**Shear modulus and density of crystals of three elements**

We calculated the shear modulus and density of 12 crystals of three elements with PET-OMAD-S, using UPET. The results are collected in the table. The mean atomic mass was not a result of the calculations. It follows from the formula.

```
crystal          structure  shear modulus (GPa)  density (g/cm³)  mean atomic mass (u)
NaSrP         half-Heusler                   13              2.8                  47.2
ZrTi7Si8              Pmmm                   48              4.6                  40.7
Ga3Sb2P5               R3m                   36              4.7                  60.8
CsPbBr3   cubic perovskite                    7              4.8                 116.0
Al2InN3              I-4m2                   83              4.9                  35.1
MgCd3Te4             P-43m                   12              5.3                 109.0
Ti4CN3              P4/mmm                  175              5.4                  30.7
Mo6SbTe8               R-3                   20              7.9                 114.6
Pb3SeS2               Immm                   24              7.9                 127.4
TiAlAu        half-Heusler                   65              8.2                  90.6
SnPbO3    cubic perovskite                   81              9.2                  74.8
LuTiRu2            Heusler                   60             11.1                 106.2
```

The highest shear modulus in the table was found for Ti4CN3, at 175 GPa. The lowest shear modulus was that of CsPbBr3, at 7 GPa. The mean atomic mass and the shear modulus mostly moved in opposite directions: where the mean atomic mass was higher, the shear modulus was usually lower. An exception to this was found in LuTiRu2 compared with NaSrP: 106.2 u against 47.2 u for the mean atomic mass, which is higher for LuTiRu2, but 60 GPa against 13 GPa for the shear modulus, which is higher for LuTiRu2. We split the table into the 4 crystals that contain titanium and the rest. Their mean shear moduli were 87 GPa and 34 GPa.